## Formation energy and lattice parameter c of crystals of space group P6/mmm that contain bismuth

We calculated the formation energy and lattice parameter c of 8 crystals of space group P6/mmm that contain bismuth with PBE, using CP2K, and collected the results in the table below.

\begin{tabular}{lrr}
\hline
crystal & formation energy (eV/atom) & c (Å) \\
\hline
AuBi2 & 0.2477 & 3.1788 \\
AgBi2 & 0.2226 & 3.2443 \\
Ag2Bi & 0.1555 & 3.2553 \\
Hg2Bi & 0.1481 & 3.1920 \\
Cd2Bi & 0.1181 & 3.6801 \\
Pb2Bi & 0.1037 & 3.4686 \\
MgBi2 & 0.0673 & 3.3246 \\
In2Bi & 0.0668 & 3.2994 \\
\hline
\end{tabular}

Crystals with a higher formation energy tend to have a smaller lattice parameter c. Cd2Bi and In2Bi are an exception. Cd2Bi has a higher formation energy than In2Bi (0.1181 eV/atom and 0.0668 eV/atom), but a larger lattice parameter c (3.6801 Å and 3.2994 Å). The highest formation energy belongs to AuBi2 (0.2477 eV/atom), the lowest formation energy to In2Bi (0.0668 eV/atom).